## Calculated density and volume per atom of crystals of two elements

The following 9 crystals of two elements are shown with density and volume per atom. The calculations used PBE and were run in the unnamed code. The mean atomic mass needs no calculation. The formula alone fixes it.

```
crystal,structure,density (g/cm³),volume per atom (Å³),mean atomic mass (u)
Pt3Br2,P-3m1,12.75,19.4,149
Hf2Nb,cubic Laves,11.65,21.4,150
Na2S,P6_3/mmc,2.07,20.8,26
BaW3,Cu3Au type,14.35,19.9,172
Co2Ru,P-62m,10.22,11.9,73
Ge3N,Pm-3n,5.93,16.2,58
GaN,P6_422,6.47,10.8,42
CoSi2,P4/mmm,4.89,13.0,38
Cr3Co,Cu3Au type,7.87,11.3,54
```

A higher mean atomic mass goes with a higher density in most cases here. Not every pair fits. For Hf2Nb the mean atomic mass is 150 u, for Pt3Br2 it is 149 u, so Hf2Nb has the higher mean atomic mass. Its density, 11.65 g/cm³, is still lower than that of Pt3Br2, 12.75 g/cm³. Density is mean atomic mass over volume per atom. The atoms of Hf2Nb are heavier than those of Pt3Br2. But the volume per atom is 21.4 Å³, against 19.4 Å³. So Hf2Nb is the less dense of the two.